This table gives Debye temperature, mean nearest-neighbour distance, density and shear modulus for 13 crystals that contain sulfur, all values calculated with MACE-MPA-0+D3(BJ) in MACE.

| crystal | structure | elastic Debye temperature (K) | mean nearest-neighbour distance (Å) | density (g/cm³) | shear modulus (GPa) |
|---|---|---|---|---|---|
| NaTaSO2 | P4/mmm | 495.08 | 2.24 | 5.753 | 79.88 |
| Y4Cu4Se3SO4 | I4mm | 311.43 | 2.33 | 6.204 | 34.18 |
| Sn4TeSeS6 | R3m | 258.07 | 2.62 | 4.988 | 25.39 |
| Y4S5O | Cm | 294.18 | 2.53 | 4.102 | 24.50 |
| KBiS2 | R-3m | 244.41 | 2.92 | 4.866 | 23.72 |
| TiPtSe2S2 | P2/m | 218.90 | 2.45 | 6.589 | 20.93 |
| In2Cu2TeS3 | C2 | 229.31 | 2.38 | 5.232 | 19.83 |
| ZnCd4HgS6 | Pm | 198.10 | 2.47 | 5.161 | 15.05 |
| InCdSbS | R3m | 175.55 | 2.62 | 5.271 | 13.94 |
| ZrCdAu6S6 | R3 | 149.08 | 2.40 | 8.061 | 13.13 |
| CdS | zinc blende | 183.63 | 2.54 | 4.738 | 12.13 |
| Cd8Te6SeS | Pmm2 | 151.96 | 2.72 | 5.617 | 11.80 |
| Ba2C2S2IN2Cl | Pm | 186.14 | 2.04 | 3.538 | 9.57 |

The Debye temperature ranges from 149.08 K for ZrCdAu6S6 to 495.08 K for NaTaSO2. In most cases the Debye temperature is higher where the shear modulus is higher.

The tendency does not hold for ZrCdAu6S6 and Ba2C2S2IN2Cl: the shear modulus of ZrCdAu6S6 is higher (13.13 GPa against 9.57 GPa), while its Debye temperature is lower (149.08 K against 186.14 K). Averaged over the 3 crystals that contain oxygen, the Debye temperature is 366.90 K, compared with 199.51 K for the rest.